The lattice parameter a and density shown below were computed for 6 crystals of space group I-4m2 that contain iodine using PBE+D3(BJ) in VASP. The mean atomic mass simply reflects the formula of each crystal and is not a calculated result.

```
crystal     mean atomic mass (u)  a (Å)  density (g/cm³)
AlGa2Pd3I2                 92.44   3.74             7.55
Cd2HgI3Br3                116.20   4.86             5.78
AlIn2Pd3I2                103.71   3.88             7.62
Ti2AlPd3I2                 86.97   3.81             7.00
Y2AlPd3I2                  97.23   3.99             6.43
AlPd3Bi2I2                127.25   3.75             8.62
```

Crystals with a larger lattice parameter a tend to have a lower density. Not every pair follows this pattern. Although AlIn2Pd3I2 has a larger lattice parameter a than AlGa2Pd3I2, 3.88 Å versus 3.74 Å, its density of 7.62 g/cm³ is higher than that of AlGa2Pd3I2, which is 7.55 g/cm³. Of all entries, Cd2HgI3Br3 shows the largest lattice parameter a and AlGa2Pd3I2 the smallest.